Results for crystals of space group P3m1: elastic constant C12, maximum zone-centre phonon frequency without LO shift and Poisson's ratio

The table below lists the elastic constant C12, maximum zone-centre phonon frequency without LO shift and Poisson's ratio of 9 crystals of space group P3m1, calculated with PET-MAD-S 1.6 in UPET.

| crystal | C12 (GPa) | max. phonon at Γ, no LO shift (cm⁻¹) | Poisson's ratio |
|---|---|---|---|
| MgZnHgTe3 | 28.2 | 273.06 | 0.3260 |
| Al2GaInSb4 | 33.4 | 321.65 | 0.2736 |
| Zn5CdTe5S | 33.9 | 303.28 | 0.3014 |
| Si5Ge | 50.2 | 502.45 | 0.2385 |
| La2Au2GePb | 63.5 | 142.30 | 0.3331 |
| Al3CuAg | 77.2 | 332.31 | 0.3420 |
| Sc3Al3Ga2N8 | 112.4 | 789.11 | 0.3156 |
| ZrHfVN3 | 136.6 | 578.76 | 0.2518 |
| Nb4CN3 | 196.1 | 654.78 | 0.4511 |

As the maximum zone-centre phonon frequency without LO shift becomes higher, the elastic constant C12 mostly becomes higher too, with some exceptions. The trend does not hold everywhere. Compare Al2GaInSb4 and La2Au2GePb, with a maximum zone-centre phonon frequency without LO shift of 321.65 cm⁻¹ and 142.30 cm⁻¹ respectively. Although Al2GaInSb4 has the higher maximum zone-centre phonon frequency without LO shift, its elastic constant C12 of 33.4 GPa is lower than the 63.5 GPa found for La2Au2GePb. The mean elastic constant C12 is 148.4 GPa among the 3 crystals that contain nitrogen and 47.7 GPa among the remainder. The highest elastic constant C12 here is that of Nb4CN3, 196.1 GPa, and the lowest is found for MgZnHgTe3, 28.2 GPa.